### Surface energy, electron affinity and ionisation energy of films that contain oxygen

I calculated the surface energy, electron affinity and ionisation energy of 10 films that contain oxygen with optB88-vdW, running CP2K, and set out the values in the table below.

```
crystal,crystal structure,film,surface energy (J/m²),electron affinity (eV),ionisation energy (eV)
GeO2(0001),P3_221,9.5 Å,1.1,5.06,8.42
TiO2(100),I4_1/amd,3.8 Å,0.7,5.14,7.73
HfSnO4(100),Cmmm,16.9 Å,1.2,6.52,7.66
HfO2(001),P2_1/c,10.3 Å,1.9,3.62,7.34
LiNbO3(0001),R-3,18.9 Å,0.5,3.14,6.98
Ta2O5(110),Cmmm,11.1 Å,0.9,4.30,6.73
CdO(110),zinc blende,10.9 Å,0.9,5.50,5.95
ZrO2(100),P4_2/nmc,5.4 Å,2.0,2.68,5.19
LaCO(010),C2/m,7.9 Å,1.1,1.81,4.80
Li2O(010),Pnma,6.2 Å,1.0,1.61,3.96
```

I find that ionisation energy and electron affinity tend to rise together: where the ionisation energy is higher, the electron affinity is usually larger as well. I note an exception in HfO2(001) and CdO(110). Although HfO2(001) has a higher ionisation energy (7.34 eV) than CdO(110) (5.95 eV), its electron affinity of 3.62 eV is smaller than the 5.50 eV found for CdO(110).

A further exception concerns GeO2(0001) and HfSnO4(100): GeO2(0001) has the higher ionisation energy (8.42 eV against 7.66 eV), yet its electron affinity of 5.06 eV is smaller than the 6.52 eV of HfSnO4(100). No crystal in the table exceeds HfSnO4(100) in electron affinity (6.52 eV), and none falls below Li2O(010) (1.61 eV).